Computed formation energy, elastic constant C44 and mean nearest-neighbour distance for a set of crystals of space group P-62m that contain silver

The formation energy, elastic constant C44 and mean nearest-neighbour distance given below for 8 crystals of space group P-62m that contain silver were obtained from PET-OMat-S calculations performed with UPET 0.3.1.

| crystal | formation energy (eV/atom) | C44 (GPa) | mean nearest-neighbour distance (Å) |
|---|---|---|---|
| Zr3Ag4Ge2 | -0.331 | 66.17 | 2.7233 |
| TiAgGe | -0.206 | 65.79 | 2.6372 |
| Ca3Ag3SbAs2 | -0.751 | 34.32 | 2.9007 |
| LaNiAg | -0.292 | 30.63 | 2.8233 |
| FeAgP | 0.338 | 15.18 | 2.4920 |
| MgAgP | -0.287 | 12.14 | 2.6391 |
| Cs5AgSe3 | -0.888 | 0.59 | 3.2032 |
| Tl5AgSe3 | -0.241 | 0.57 | 2.9593 |

- The values of formation energy span the interval between -0.888 eV/atom, for Cs5AgSe3, and 0.338 eV/atom, for FeAgP.
- As a rule, though not in every case, the formation energy is lower for crystals whose mean nearest-neighbour distance is larger.
- A comparison of Tl5AgSe3 and Zr3Ag4Ge2 runs against this tendency. Tl5AgSe3 has the larger mean nearest-neighbour distance of the two (2.9593 Å against 2.7233 Å), while its formation energy (-0.241 eV/atom) is higher than that of Zr3Ag4Ge2 (-0.331 eV/atom).